Each row is one of 18 crystals of space group P4/mmm, and the columns give its elastic constant C11, elastic constant C12 and mean nearest-neighbour distance as calculated with PET-OMAD-S using UPET 0.3.1.

| crystal | C11 (GPa) | C12 (GPa) | mean nearest-neighbour distance (Å) |
|---|---|---|---|
| CsCdIBr2 | 50.5 | 16.58 | 3.0194 |
| LiAuSe | 19.5 | 41.51 | 2.4817 |
| HfGeN2 | 373.7 | 131.19 | 2.2483 |
| ScGaN2 | 462.0 | 57.29 | 2.1794 |
| GaAuBi2 | 78.4 | 69.86 | 3.1572 |
| AlCuAgPt | 217.6 | 111.14 | 2.6424 |
| Sc2ZnGa | 160.6 | 13.03 | 2.8599 |
| La6MgSi | 52.7 | 35.40 | 3.3578 |
| TiMoN2 | 438.4 | 309.61 | 2.1227 |
| K2PtCl4 | 29.9 | 5.67 | 2.5572 |
| Cs2ScCuBr6 | 58.2 | 17.50 | 2.7997 |
| Hf2W2PbS6 | 268.2 | 39.81 | 2.5021 |
| TaMoN2 | 453.6 | 361.86 | 2.1681 |
| CsBi | 50.8 | 3.33 | 3.5285 |
| Cd3SnSe4 | 96.6 | 56.75 | 2.8104 |
| InAu2Bi3 | 74.7 | 60.16 | 3.1433 |
| TaNbB2 | 445.2 | 170.15 | 2.2884 |
| Cs2SnPbBrCl5 | 38.3 | 27.65 | 3.0116 |

Start with the extremes: the elastic constant C11 is highest for ScGaN2, at 462.0 GPa, and lowest for LiAuSe, at 19.5 GPa. As a rule, the higher the elastic constant C12, the higher the elastic constant C11, though not without exceptions. Sc2ZnGa and LiAuSe break the rule: LiAuSe has a higher elastic constant C12 (41.51 GPa against 13.03 GPa) and still a lower elastic constant C11 (19.5 GPa against 160.6 GPa). Likewise, HfGeN2 has a higher elastic constant C12 than ScGaN2 (131.19 GPa and 57.29 GPa), while its elastic constant C11 is lower (373.7 GPa and 462.0 GPa). ScGaN2 and Cd3SnSe4 have nearly the same elastic constant C12 (57.29 GPa and 56.75 GPa), but their elastic constant C11 differs clearly: 462.0 GPa against 96.6 GPa. Take the 4 crystals that contain nitrogen. Their mean elastic constant C11 is 431.9 GPa, against 117.2 GPa for the others.